This table covers 11 crystals of two elements. For each crystal it gives the degree of spin polarisation near the Fermi level and maximum atomic spin moment. The values come from calculations with optB86b-vdW in VASP.

```
crystal   structure  degree of spin polarisation (%)  max. spin moment of an atom (μB)
MnCo      CsCl type                               80                             2.747
FeCo      CsCl type                               69                             2.687
CoO       rock salt                               68                             2.282
MgCo        WC type                               64                             1.297
MnFe      CsCl type                               52                             1.611
Mn3Al        I4/mmm                               48                             2.450
FePt3    Cu3Au type                               38                             3.204
Fe2Co          Fmmm                               36                             2.469
CoRu2          Fmmm                               14                             1.587
Mn2Ni        P4/nmm                               12                             0.947
MnAu2        I4/mmm                                6                             3.788
```

The maximum atomic spin moment does not tell us much about the degree of spin polarisation near the Fermi level here. No crystal in the table has a degree of spin polarisation near the Fermi level above that of MnCo, which is 80 %. No crystal has one below that of MnAu2, which is 6 %.